For 9 crystals of three elements, bulk modulus, minimum optical phonon frequency and Poisson's ratio were calculated with PET-MAD-S 1.6 using UPET. The results are listed below.

```
crystal	structure	bulk modulus (GPa)	min. optical phonon at Γ (cm⁻¹)	Poisson's ratio
Cr2CO	P-6m2	289.22	213	0.250
TaNbMo2	P2/m	154.31	123	0.316
YSc2N3	P4/mmm	168.09	112	0.169
Zr4VC5	R-3m	217.02	109	0.205
Cu2PdH2	I4/mmm	137.07	108	0.375
B2TeS2	I4_1md	72.27	104	0.154
InAuSn2	P-3m1	44.74	58	0.358
Sr2PH	P4/mmm	41.90	-38	0.228
GeSnS2	R-3m	56.47	-107	0.256
```

At the top of the minimum optical phonon frequency range is Cr2CO with 213 cm⁻¹. At the bottom is GeSnS2 with −107 cm⁻¹. Minimum optical phonon frequency generally follows bulk modulus: crystals whose bulk modulus is higher mostly have a higher minimum optical phonon frequency. Zr4VC5 and TaNbMo2 run against this tendency. Zr4VC5 has the higher bulk modulus, 217.02 GPa against 154.31 GPa, yet its minimum optical phonon frequency is lower: 109 cm⁻¹ against 123 cm⁻¹. Where a phonon frequency in the table is negative, the mode is imaginary, and the structure is unstable in this form.